Crystals of space group Pm: densities of states near the Fermi level

Calculated values of the densities of states near the Fermi level follow for 12 crystals of space group Pm. The method is PBE, and the program is CP2K 2026.2. Before these calculations, the structures were relaxed with PBEsol. The mean atomic mass is not a calculated result. It follows from the formula.

```json
[
  {"crystal": "VNi3Si4", "DOS within 0.2 eV of the Fermi level (states/eV per atom)": 0.45, "mean atomic mass (u)": 42},
  {"crystal": "Co2Ni2Si3Ge", "DOS within 0.2 eV of the Fermi level (states/eV per atom)": 0.34, "mean atomic mass (u)": 49},
  {"crystal": "Co2NiIrSi4", "DOS within 0.2 eV of the Fermi level (states/eV per atom)": 0.41, "mean atomic mass (u)": 60},
  {"crystal": "Co2PdIrSi4", "DOS within 0.2 eV of the Fermi level (states/eV per atom)": 0.27, "mean atomic mass (u)": 66},
  {"crystal": "CoNi2PdGe4", "DOS within 0.2 eV of the Fermi level (states/eV per atom)": 0.32, "mean atomic mass (u)": 72},
  {"crystal": "CoPd2PtSi4", "DOS within 0.2 eV of the Fermi level (states/eV per atom)": 0.25, "mean atomic mass (u)": 72},
  {"crystal": "Co2PtIrSi4", "DOS within 0.2 eV of the Fermi level (states/eV per atom)": 0.28, "mean atomic mass (u)": 77},
  {"crystal": "AlCd2Ru", "DOS within 0.2 eV of the Fermi level (states/eV per atom)": 0.69, "mean atomic mass (u)": 88},
  {"crystal": "AlCd2Pd", "DOS within 0.2 eV of the Fermi level (states/eV per atom)": 0.36, "mean atomic mass (u)": 90},
  {"crystal": "Cu4AgPt", "DOS within 0.2 eV of the Fermi level (states/eV per atom)": 0.29, "mean atomic mass (u)": 93},
  {"crystal": "VNi2Pt3SiGe2", "DOS within 0.2 eV of the Fermi level (states/eV per atom)": 0.60, "mean atomic mass (u)": 103},
  {"crystal": "Ag3Pd3Sn2", "DOS within 0.2 eV of the Fermi level (states/eV per atom)": 0.45, "mean atomic mass (u)": 110}
]
```

The highest density of states near the Fermi level belongs to AlCd2Ru (0.69 states/eV per atom), the lowest density of states near the Fermi level to CoPd2PtSi4 (0.25 states/eV per atom). In this table, the density of states near the Fermi level and the mean atomic mass show no clear relation. Along Co2NiIrSi4 0.41 states/eV per atom, Co2PdIrSi4 0.27 states/eV per atom, Co2PtIrSi4 0.28 states/eV per atom, one element is replaced by the next in its group, and the density of states near the Fermi level rises at some steps and falls at others.